Substitution energy, change in volume per atom and distance to the site's neighbours of carbon-doped crystals that contain nitrogen: calculated values

The values in the table are the substitution energy, change in volume per atom and distance to the site's neighbours of 9 carbon-doped crystals that contain nitrogen, each calculated with SevenNet-0 in SevenNet.

| crystal | crystal structure | defect | substitution energy (eV) | change in volume (%) | mean distance to neighbours (Å) |
|---|---|---|---|---|---|
| ZrHf2TiN4 | I4/mmm | C-doped, cell of 32 atoms | 1.274 | 0.3 | 2.2320 |
| TiSi2Ge3N8 | Pm | C-doped, cell of 42 atoms | 3.219 | 0.8 | 1.8767 |
| ZnSnN2 | R3m | C-doped, cell of 28 atoms | 2.105 | 0.5 | 2.1273 |
| HfTi3N4 | R-3m | C-doped, cell of 32 atoms | 1.567 | 0.5 | 2.1935 |
| Ga5InN6 | P3m1 | C-doped, cell of 36 atoms | 2.671 | 0.6 | 1.9822 |
| Sc2GaIn2N5 | Cm | C-doped, cell of 30 atoms | 1.615 | 0.3 | 2.2844 |
| HfTaN2 | P-6m2 | C-doped, cell of 36 atoms | 1.276 | 0.4 | 2.2071 |
| Zr3HfN4 | P-6m2 | C-doped, cell of 32 atoms | 1.657 | 0.4 | 2.2978 |
| NbN | NiAs type | C-doped, cell of 36 atoms | 0.937 | 0.3 | 2.1841 |

The distance to the site's neighbours ranged from 1.8767 Å for C-doped TiSi2Ge3N8 to 2.2978 Å for C-doped Zr3HfN4. Where the distance to the site's neighbours was larger, the change in volume per atom was usually smaller.

One exception was C-doped Zr3HfN4 compared with C-doped NbN. Its distance to the site's neighbours was larger, at 2.2978 Å versus 2.1841 Å, but its change in volume per atom, at 0.4 %, was larger than the 0.3 % of C-doped NbN. For the 4 crystals that contain hafnium, the average distance to the site's neighbours was 2.2326 Å. The remaining crystals averaged 2.0909 Å. Each defect carried no charge, and its energy was counted relative to the pure elements with which atoms were exchanged.